This table collects PBEsol results for the distance to the site's neighbours and density of states near the Fermi level of 10 point defects in crystals that contain copper. I performed the calculations with the unnamed code.

```
crystal	crystal structure	defect	mean distance to neighbours (Å)	DOS within 0.4 eV of the Fermi level (states/eV per atom)
YMgCu	P-62m	5.56% Lu	3.118	0.8
Al4CuPt3	R3	25% Sn	2.746	0.3
CuAu	P4/mmm	Zn-doped, cell of 32 atoms	2.746	0.3
NiCuPdSn	Pmmm	25% Ag	2.734	0.5
SrCuO2	Cmcm	Ba-doped, cell of 32 atoms	2.692	0.2
Al2Cu	I4/mcm	25% Nb	2.681	0.4
CoCuAg	P3m1	11.1% Mn	2.677	0.8
MnCuSb	half-Heusler	As-doped, cell of 24 atoms	2.485	0.5
SrCuAs	P6_3/mmc	Zn-doped, cell of 24 atoms	2.458	0.3
CaCu2O3	Pmmn	Sc-doped, cell of 48 atoms	2.141	0.3
```

I find the largest distance to the site's neighbours for YMgCu with 5.56% Lu and the smallest for Sc-doped CaCu2O3, at 3.118 Å and 2.141 Å respectively. I find no clear relation between the distance to the site's neighbours and the density of states near the Fermi level in this set. I find a similar distance to the site's neighbours for Ba-doped SrCuO2 and CoCuAg with 11.1% Mn, 2.692 Å against 2.677 Å, while the density of states near the Fermi level separates them clearly, 0.2 states/eV per atom against 0.8 states/eV per atom.